# Results for crystals that contain zirconium: maximum atomic spin moment and density of states near the Fermi level

We calculate the maximum atomic spin moment and density of states near the Fermi level of 14 crystals that contain zirconium with WC in SIESTA, and the table below gives the results. The crystal structures come from an earlier relaxation with PBE.

| crystal | structure | max. spin moment of an atom (μB) | DOS within 0.2 eV of the Fermi level (states/eV per atom) |
|---|---|---|---|
| Zr3Co3Si2Ge | P-62m | 0.280 | 0.713 |
| Zr2TiS6 | Immm | 0.278 | 0.448 |
| Sr2ZrRuO6 | C2/m | 1.322 | 0.270 |
| ZrCo6Mo | Pmm2 | 0.737 | 1.177 |
| Ba2ZrRuO6 | Fm-3m | 1.329 | 0.270 |
| ZrHfCrN3 | I4mm | 2.822 | 0.307 |
| ZrTiNbO6 | P3m1 | 0.464 | 0.459 |
| ZrNbCrN3 | I4mm | 2.656 | 0.362 |
| Zr2TiSe6 | Immm | 0.578 | 0.593 |
| ZrRuPb2O6 | C2/m | 1.325 | 0.297 |
| ZrHfCo6B | P4mm | 0.648 | 0.768 |
| Ca2ZrRuO6 | C2/m | 1.353 | 0.301 |
| ZrNi5 | F-43m | 0.228 | 1.198 |
| ZrTaCoSi2 | I-4m2 | 1.121 | 0.696 |

We find nearly the same density of states near the Fermi level for ZrHfCrN3 and Ca2ZrRuO6, 0.307 states/eV per atom and 0.301 states/eV per atom, while their values of maximum atomic spin moment, 2.822 μB and 1.353 μB, differ clearly. Sorting the rows by density of states near the Fermi level shows that the maximum atomic spin moment mostly drops along the way, so a higher density of states near the Fermi level tends to mean a smaller maximum atomic spin moment. ZrCo6Mo and Zr2TiS6 go against this tendency: ZrCo6Mo has the higher density of states near the Fermi level (1.177 states/eV per atom against 0.448 states/eV per atom), yet its maximum atomic spin moment is larger, 0.737 μB against 0.278 μB. The comparison of ZrNbCrN3 with Sr2ZrRuO6 gives a further exception. Although ZrNbCrN3 has the higher density of states near the Fermi level, with 0.362 states/eV per atom against 0.270 states/eV per atom, its maximum atomic spin moment (2.656 μB) is larger than the value for Sr2ZrRuO6 (1.322 μB). We split the table into the 4 crystals that contain cobalt and the others. The mean density of states near the Fermi level is 0.839 states/eV per atom for the first group and 0.451 states/eV per atom for the second.